Computed mean nearest-neighbour distance and maximum zone-centre phonon frequency without LO shift for a set of crystals that contain yttrium

The table below lists the mean nearest-neighbour distance and maximum zone-centre phonon frequency without LO shift of 18 crystals that contain yttrium. All values were calculated with PET-OMat-S in UPET 0.3.1.

| crystal | mean nearest-neighbour distance (Å) | max. phonon at Γ, no LO shift (cm⁻¹) |
|---|---|---|
| YCd (CsCl type) | 3.25 | 120.11 |
| ErYInCd (F-43m) | 3.23 | 132.75 |
| Y2Sc3InAs6 (Cm) | 2.79 | 239.94 |
| Y3Ga8 (Immm) | 2.66 | 268.89 |
| YAl8Au4 (I4/mmm) | 2.71 | 400.62 |
| YPt3B (R-3m) | 2.33 | 430.77 |
| YP6 (Pm-3m) | 2.33 | 542.84 |
| YScInN3 (Cm) | 2.30 | 585.30 |
| YScN2 (R-3m) | 2.34 | 587.38 |
| Y6ScAlN8 (C2/m) | 2.36 | 589.39 |
| Y2Sc3N5 (R-3m) | 2.32 | 594.42 |
| Y2Sc5GaN8 (P4/mmm) | 2.24 | 623.93 |
| YScAlN3 (C2/m) | 2.16 | 645.79 |
| YAlN2 (Pm) | 2.10 | 676.20 |
| YGa3N4 (P3m1) | 2.00 | 689.58 |
| YAlN2 (C2) | 1.97 | 764.16 |
| SrY2CoO5 (Immm) | 2.21 | 783.33 |
| Y2GaH9 (P-3m1) | 1.89 | 1815.59 |

The table suggests an inverse connection between maximum zone-centre phonon frequency without LO shift and mean nearest-neighbour distance. Crystals with a higher maximum zone-centre phonon frequency without LO shift usually show a smaller mean nearest-neighbour distance. The trend does not hold for Y6ScAlN8 and YPt3B. Although the maximum zone-centre phonon frequency without LO shift of Y6ScAlN8 is higher (589.39 cm⁻¹ compared with 430.77 cm⁻¹), its mean nearest-neighbour distance of 2.36 Å is larger than the 2.33 Å of YPt3B. Among these crystals, the mean nearest-neighbour distance is largest for YCd and smallest for Y2GaH9, with values of 3.25 Å and 1.89 Å respectively.